Calculated effective hole mass, electronic permittivity and effective electron mass of crystals that contain lead

We consider 10 crystals that contain lead. Their effective hole mass, electronic permittivity and effective electron mass were calculated at the PBE level with VASP and are listed in the table.

| crystal | hole mass (mₑ) | electronic relative permittivity | electron mass (mₑ) |
|---|---|---|---|
| MgPb2SeS2 (Immm) | 0.2 | 11.732 | 0.23 |
| SiPbO3 (cubic perovskite) | 0.5 | 5.944 | 0.28 |
| PbTiO3 (Amm2) | 0.5 | 7.001 | 0.97 |
| ZnPbSeS (Pmm2) | 0.6 | 7.917 | 0.33 |
| PbClF (P6_3/mmc) | 1.1 | 4.541 | 0.60 |
| PbClF (P4/nmm) | 1.6 | 4.526 | 0.46 |
| Ba4SnPbO8 (P2/m) | 1.8 | 4.676 | 0.50 |
| Ca2PbO4 (Pbam) | 1.9 | 4.737 | 0.38 |
| Mg3PbF8 (Pm-3m) | 2.0 | 2.501 | 0.78 |
| Ca3PbF8 (Pm-3m) | 2.3 | 2.527 | 1.11 |

Of all entries, MgPb2SeS2 shows the highest electronic permittivity and Mg3PbF8 the lowest, at 11.732 and 2.501 respectively. A larger effective hole mass is mostly accompanied by a lower electronic permittivity in this set, though not in every case. Ca2PbO4 runs against this trend. Its effective hole mass is larger than that of PbClF (P6_3/mmc) (1.9 mₑ against 1.1 mₑ), yet its electronic permittivity is higher (4.737 against 4.541). A mean electronic permittivity of 3.524 is found for the 4 crystals that contain fluorine, compared with 7.001 for the rest.